**Calculated mean nearest-neighbour distances of crystals that contain gallium**

For 11 crystals that contain gallium, the mean nearest-neighbour distances were calculated with PBEsol+D3, using SIESTA 5.4.2. The results are given in the following table. The mean atomic mass given in the table was not a result of the calculations but followed directly from the chemical formula.

```
crystal,structure,mean nearest-neighbour distance (Å),mean atomic mass (u)
CaGaSiH,P3m1,2.0649,35
Ga2PN,Cm,2.0746,46
Ga3P2N,I-4m2,2.1888,48
Ga2InP3,P6_3mc,2.3898,58
Al2GaAs3,I-4m2,2.4574,58
Ga3SbAsP,Cm,2.4236,73
Ga3In2As5,I-4m2,2.5024,81
Ga5Sb4P,I-4,2.5052,87
GaIn2As3,Imm2,2.5183,87
GaAg2BTe4,I-4,2.4396,101
GaIn2Sb3,Imm2,2.7074,111
```

The mean atomic mass and the mean nearest-neighbour distance tended to rise together: where the mean atomic mass was higher, the mean nearest-neighbour distance was usually larger as well. This did not hold for GaAg2BTe4 and Ga3In2As5. The mean atomic mass of GaAg2BTe4, 101 u, exceeded that of Ga3In2As5, 81 u, but the mean nearest-neighbour distance of GaAg2BTe4 was smaller, at 2.4396 Å against 2.5024 Å. The mean nearest-neighbour distance was largest for GaIn2Sb3, at 2.7074 Å, and smallest for CaGaSiH, at 2.0649 Å.